Calculated values: change in volume per atom, distance to the site's neighbours and maximum gap near the Fermi level of point defects in crystals that contain magnesium

This table gives calculated change in volume per atom, distance to the site's neighbours and maximum gap near the Fermi level for 8 point defects in crystals that contain magnesium. The calculations used PBEsol and were run in VASP 6.6.1.

\begin{tabular}{lrrrrr}
\hline
crystal & crystal structure & defect & change in volume (\%) & mean distance to neighbours (Å) & max. gap near the Fermi level (eV) \\
\hline
MgZnCdO3 & P2\_1/m & Cu-doped, cell of 24 atoms & -2.165 & 2.22 & 0.5 \\
Mg3Te2Se & I-4m2 & 16.7\% Mn & -1.698 & 2.61 & 1.5 \\
NaMgSb & P4/nmm & Li-doped, cell of 24 atoms & -1.418 & 3.20 & 1.0 \\
BaMg2Bi2 & P-3m1 & 16.7\% Sn & -0.523 & 2.90 & 0.6 \\
MgF2 & P4\_2/mnm & Cu-doped, −2.4\% biaxial strain in the (001) plane, cell of 24 atoms & 0.685 & 2.01 & 4.1 \\
Mg2SiSnN4 & I-4 & Ga-doped, +3\% biaxial strain in the (001) plane, cell of 32 atoms & 1.491 & 1.94 & 1.9 \\
Mg3ZnF8 & C2/m & 16.7\% Na & 2.824 & 2.19 & 5.9 \\
MgO & rock salt & 3.7\% Bi & 4.813 & 2.32 & 3.5 \\
\hline
\end{tabular}

Across the table, the change in volume per atom is usually larger where the maximum gap near the Fermi level is larger. The tendency does not hold for Mg3Te2Se with 16.7% Mn and BaMg2Bi2 with 16.7% Sn: Mg3Te2Se with 16.7% Mn has the larger maximum gap near the Fermi level of the two, 1.5 eV against 0.6 eV, but its change in volume per atom, −1.698 %, is smaller than that of BaMg2Bi2 with 16.7% Sn, −0.523 %. At 5.9 eV, Mg3ZnF8 with 16.7% Na has the largest maximum gap near the Fermi level in the table, and Cu-doped MgZnCdO3, at 0.5 eV, has the smallest.